All values in the table below are results of calculations with LDA in GPAW. They give the work function and density of states near the Fermi level of 16 films that contain tin. The geometries on which these values rest were obtained by relaxation with PBE.

```
crystal         crystal structure                     film  work function (eV)  DOS within 0.2 eV of the Fermi level (states/eV per atom)
Ti3Sn(111)             Cu3Au type                    9.6 Å                 4.6                                                       1.47
Ca2ZnSn(010)                 Amm2                    8.7 Å                 3.3                                                       0.69
GeSn(11-20)             NiAs type                    8.2 Å                 4.5                                                       0.59
Al2SnSb3(100)                   –   9 Å, Al at the surface                 4.6                                                       0.57
AlNi2Sn(001)                    –  10 Å, Sn at the surface                 4.4                                                       0.55
AuPdSn2(11-20)              P-3m1                    8.4 Å                 4.8                                                       0.53
Ge2SnSb3(100)                   –   9 Å, Ge at the surface                 4.5                                                       0.53
In4Sn(010)                   C2/m                    5.3 Å                 4.2                                                       0.52
AlGaSn(001)                     –   9 Å, Sn at the surface                 4.2                                                       0.51
PtSn4(001)                   Ccce                   13.1 Å                 4.4                                                       0.49
CuSnP2(110)                 I-42d                    5.9 Å                 5.1                                                       0.47
InAuSn(110)                  C2/m                   10.7 Å                 4.4                                                       0.47
Cu3AuSn4(010)                C2/m                    8.5 Å                 4.6                                                       0.46
SnSb(100)                       –   9 Å, Sn at the surface                 4.5                                                       0.44
SnGeSiC(11-20)               P3m1                    5.6 Å                 5.1                                                       0.39
Li5Sn2(0001)                 R-3m                   19.8 Å                 3.5                                                       0.37
```

Of all crystals listed, Ti3Sn(111) has the highest density of states near the Fermi level (1.47 states/eV per atom) and Li5Sn2(0001) the lowest (0.37 states/eV per atom). Within this table, the density of states near the Fermi level and the work function show no clear relation.